**Fermi velocity and density of states near the Fermi level for a set of crystals that contain tin**

Below are 12 crystals that contain tin with their Fermi velocity and density of states near the Fermi level. The values come from PBE calculations run in GPAW. Before these calculations, the structures had been relaxed with PBEsol.

```
crystal,mean Fermi velocity (×10⁵ m/s),DOS within 0.2 eV of the Fermi level (states/eV per atom)
InSn (C2/m),13.4,0.451
AuSn2Bi (P-3m1),9.5,0.464
PdSn (CsCl type),8.3,0.447
CdSnN2 (R3m),1.9,0.160
CuAuSn2 (P-3m1),11.5,0.325
Ge2SnPb (Pmm2),5.7,0.183
NaSn2 (Fmmm),9.4,0.420
TiSnSe (P3m1),4.1,0.596
PdSnSb2 (R3m),7.1,0.401
NiAg2Sn (Heusler),6.6,0.492
PtSn2 (fluorite),8.9,0.343
NaSnS2 (R-3m),3.5,0.528
```

No clear trend links the densities of states near the Fermi level to the Fermi velocities in these data. The density of states near the Fermi level is highest for TiSnSe, at 0.596 states/eV per atom, and lowest for CdSnN2, at 0.160 states/eV per atom.